Below are 9 crystals of space group P4/mmm with their volumes per atom. The values come from calculations with LDA, run in CP2K. The mean atomic mass comes from the formula, not from the calculations. Whether all of these crystals can be made is not settled by these calculations. Some are only on paper.

```
crystal	volume per atom (Å³)	mean atomic mass (u)
B2PN	7.866	16.7
AlCuO2	9.993	30.6
Mg2ZnCdO4	10.476	36.3
CaZr2PbO6	13.618	52.6
Al2Cu	15.405	39.2
Al3Ag	15.793	47.2
Zn3InSe3S	18.757	72.5
Na4SeS	23.218	33.8
Ge3SnTe2S2	23.672	82.0
```

Crystals with a higher mean atomic mass mostly have a larger volume per atom. CaZr2PbO6 is an exception. Its mean atomic mass is higher than that of Na4SeS (52.6 u against 33.8 u). But its volume per atom is smaller: 13.618 Å³ against 23.218 Å³. The 3 crystals that contain sulfur have a mean volume per atom of 21.882 Å³. The others have a mean of 12.192 Å³.